The table lists the Debye temperature, elastic constant C33 and elastic constant C13 of 12 crystals of space group I-4m2 that contain oxygen. We calculate all values with SevenNet-0 in SevenNet.

```json
[
  {"crystal": "NbSi2BiO8", "elastic Debye temperature (K)": 453, "C33 (GPa)": 371, "C13 (GPa)": 139.1},
  {"crystal": "Cd5S4O", "elastic Debye temperature (K)": 205, "C33 (GPa)": 64, "C13 (GPa)": 51.4},
  {"crystal": "Zn4CdO5", "elastic Debye temperature (K)": 330, "C33 (GPa)": 141, "C13 (GPa)": 112.6},
  {"crystal": "LaNbSi2O8", "elastic Debye temperature (K)": 491, "C33 (GPa)": 363, "C13 (GPa)": 122.4},
  {"crystal": "Mg2Cu3O5", "elastic Debye temperature (K)": 309, "C33 (GPa)": 98, "C13 (GPa)": 104.7},
  {"crystal": "La2Ti3PdO10", "elastic Debye temperature (K)": 425, "C33 (GPa)": 97, "C13 (GPa)": 79.3},
  {"crystal": "Hf2SiGeO8", "elastic Debye temperature (K)": 525, "C33 (GPa)": 435, "C13 (GPa)": 133.9},
  {"crystal": "HfSi2SnO8", "elastic Debye temperature (K)": 581, "C33 (GPa)": 438, "C13 (GPa)": 142.2},
  {"crystal": "TaInSi2O8", "elastic Debye temperature (K)": 552, "C33 (GPa)": 417, "C13 (GPa)": 151.8},
  {"crystal": "Hf2SiSnO8", "elastic Debye temperature (K)": 426, "C33 (GPa)": 401, "C13 (GPa)": 125.3},
  {"crystal": "ZrHfGe2O8", "elastic Debye temperature (K)": 519, "C33 (GPa)": 403, "C13 (GPa)": 126.9},
  {"crystal": "HfSiGeSnO8", "elastic Debye temperature (K)": 535, "C33 (GPa)": 435, "C13 (GPa)": 134.3}
]
```

At 581 K, the Debye temperature of HfSi2SnO8 is the highest Debye temperature in the table. The lowest Debye temperature belongs to Cd5S4O, with 205 K. Most crystals follow one pattern here: the higher the elastic constant C33, the higher the Debye temperature.

Compared with LaNbSi2O8, Hf2SiSnO8 goes against the trend. It has a higher elastic constant C33, 401 GPa instead of 363 GPa, and still its Debye temperature of 426 K is lower than the 491 K of LaNbSi2O8. If we split the table, the 7 crystals that contain silicon reach a mean Debye temperature of 509 K, and the rest reach 358 K.